Calculated maximum atomic spin moment and distance to the site's neighbours of point defects in crystals that contain silver

Calculations with r2SCAN in VASP gave the maximum atomic spin moment and distance to the site's neighbours of the 10 point defects in crystals that contain silver shown below.

| crystal | crystal structure | defect | max. spin moment of an atom (μB) | mean distance to neighbours (Å) |
|---|---|---|---|---|
| AlCd2AgTe4 | Amm2 | 25% Fe | 3.391 | 2.6719 |
| AlAgSiO4 | I-4 | Sn-doped, cell of 35 atoms | 0.219 | 2.0530 |
| Cs2InAgBr6 | Fm-3m | 8.33% Se | 0.472 | 2.6638 |
| MnAgPO4 | P-1 | Sn-doped, cell of 28 atoms | 4.563 | 1.9982 |
| Ag | fcc | 12.5% Fe | 3.200 | 2.8792 |
| AlAgS2 | I-42d | Hg-doped, cell of 32 atoms | 0.074 | 2.5276 |
| NaAgCl2 | P3m1 | 11.1% Cd | 0.343 | 2.9384 |
| AgBC4N4 | P-43m | Se-doped, cell of 40 atoms | 0.439 | 1.6904 |
| AgGaS2 | I-42d | Ti-doped, cell of 32 atoms | 0.824 | 2.3487 |
| Nb4Ag2O11 | R3c | N-doped, cell of 34 atoms | 0.325 | 2.0721 |

No crystal in the table exceeds the distance to the site's neighbours of NaAgCl2 with 11.1% Cd, which is 2.9384 Å. None falls below that of Se-doped AgBC4N4, which is 1.6904 Å. Sorting by maximum atomic spin moment gives no consistent order in distance to the site's neighbours. Averaged over the 3 crystals that contain oxygen, the distance to the site's neighbours is 2.0411 Å. The remaining crystals average 2.5314 Å.